The table lists mean nearest-neighbour distance, maximum zone-centre phonon frequency without LO shift and shear modulus for 19 crystals of space group C2/m that contain copper, all calculated with EAM in LAMMPS.

| crystal | mean nearest-neighbour distance (Å) | max. phonon at Γ, no LO shift (cm⁻¹) | shear modulus (GPa) |
|---|---|---|---|
| CoCu4 | 2.53 | 276.1 | 53.3 |
| Al5Cu | 2.80 | 310.9 | 36.1 |
| CoCu2 | 2.52 | 293.3 | 57.9 |
| CuAu2Pt3 | 2.70 | 193.6 | 48.2 |
| Co2Cu4Ag | 2.53 | 255.9 | 30.8 |
| NiCu6 | 2.54 | 255.4 | 53.4 |
| Co2Ni3Cu | 2.49 | 312.9 | 75.1 |
| CuAu7 | 2.79 | 154.7 | 12.2 |
| NiCu2Pt | 2.51 | 284.7 | 61.0 |
| CuAgPd2 | 2.71 | 213.4 | 40.9 |
| Cu3Au2 | 2.59 | 227.3 | 47.7 |
| Co3NiCu2 | 2.51 | 308.0 | 66.8 |
| Co3Cu | 2.51 | 309.4 | 62.0 |
| Co2Cu | 2.50 | 306.9 | 61.8 |
| CoCuAg2 | 2.72 | 225.4 | 42.8 |
| Ta4Co7Cu | 2.53 | 419.6 | 69.6 |
| Al2CuAg2 | 2.79 | 271.9 | 37.2 |
| CoCu3 | 2.53 | 290.4 | 55.1 |
| CoNiCu | 2.49 | 308.5 | 70.3 |

Where the shear modulus was higher, the mean nearest-neighbour distance was mostly smaller. CuAu2Pt3 and Co2Cu4Ag did not fit the tendency. CuAu2Pt3 had the higher shear modulus, 48.2 GPa against 30.8 GPa, and still the larger mean nearest-neighbour distance, 2.70 Å against 2.53 Å.